Calculated minimum direct gap and surface energy for films with (010) faces

Each row of the table is one of 20 films with (010) faces, and the columns give the minimum direct gap and surface energy. All values come from calculations with PBE, run in VASP.

```
crystal,crystal structure,film,minimum direct gap (eV),surface energy (J/m²)
Ag4GeCS6(010),Cm,17.7 Å,0.87,0.1
K2NaAlAs2(010),Ibam,22.7 Å,1.03,0.2
BaSnS2(010),P2_1/c,6.2 Å,2.00,0.2
In2Te2S(010),Cm,6.4 Å,1.31,0.3
AlGaInBSb4(010),Cm,10.7 Å,0.69,0.3
Zn6Se5S(010),Cm,12.1 Å,1.74,0.3
AlGaIn2Sb4(010),Cm,11.4 Å,0.58,0.4
Ga2S3(010),Cc,13.1 Å,1.73,0.4
HfTiO4(010),P2_1/m,3.6 Å,3.92,0.4
Al3Ga2Sb5(010),Cm,8.8 Å,0.94,0.5
ZnBe3TeSe2S(010),Cm,15.2 Å,1.69,0.6
Ga3SbAs2(010),Imm2,12.5 Å,0.54,0.6
Al2GaAs3(010),Imm2,12.2 Å,1.44,0.7
BaGa2As2(010),P2_1/c,20.2 Å,0.75,0.7
AlInCu2O4(010),C2/m,7.7 Å,0.22,0.8
AlGaInP3(010),Imm2,6.0 Å,0.84,0.8
AlB2N3(010),Cm,7.9 Å,2.38,1.3
ZrO2(010),Pca2_1,15.3 Å,3.37,1.6
Mg3CdO4(010),C2/m,6.2 Å,0.96,1.6
HfO2(010),P2_1/c,5.2 Å,1.91,2.4
```

The minimum direct gap ranges from 0.22 eV for AlInCu2O4(010) to 3.92 eV for HfTiO4(010). In this table, the minimum direct gap and the surface energy show no clear relation to each other.